Each row is one of 19 crystals that contain magnesium, with its calculated band gap, entropy at 298 K and transverse speed of sound. The method was PBEsol, and the program was VASP.

```
crystal                band gap (eV)  entropy at 298 K (J/(K·mol of atoms))  transverse speed of sound (km/s)
Mg3ScB8 (P6/mmm)               0.000                                     11                               7.0
MgO (rock salt)                4.650                                     14                               6.0
CaMgSi2O6 (R-3)                5.240                                     13                               4.9
CaMgC2O6 (R-3)                 5.028                                     16                               4.0
Mg3ZnF8 (Immm)                 5.356                                     20                               3.6
K2MgZnF6 (Fm-3m)               5.520                                     27                               3.4
Li4MgZn3As4 (P-43m)            0.839                                     29                               3.1
Mg2Ge (P4/nmm)                 0.000                                     33                               3.0
MgZn3F8 (Immm)                 3.938                                     24                               2.9
MgZn3O4 (P-43m)                1.246                                     21                               2.8
Mg4SiPb (P4/mmm)               0.000                                     32                               2.8
MgCuSn (half-Heusler)          0.000                                     35                               2.6
BaSrMg4Sb4 (C2/m)              0.837                                     38                               2.4
KMgSb (P4/nmm)                 1.296                                     39                               2.2
BaMg2 (P6_3/mmc)               0.000                                     42                               2.1
MgAgSn (half-Heusler)          0.000                                     39                               2.0
MgPbTeSe (R3m)                 0.428                                     45                               2.0
MgCd2Te2S (I-4m2)              1.077                                     41                               1.7
Mg3HgTe4 (P-43m)               1.155                                     42                               1.6
```

Entropy at 298 K and transverse speed of sound run in opposite directions, as a rule. A higher entropy at 298 K mostly comes with a lower transverse speed of sound. Li4MgZn3As4 breaks the tendency. With 29 J/(K·mol of atoms), its entropy at 298 K is higher than the 21 J/(K·mol of atoms) of MgZn3O4. Its transverse speed of sound of 3.1 km/s is higher than the 2.8 km/s of MgZn3O4. Mg3ScB8 has the highest transverse speed of sound in the table, 7.0 km/s. Mg3HgTe4 has the lowest transverse speed of sound, 1.6 km/s.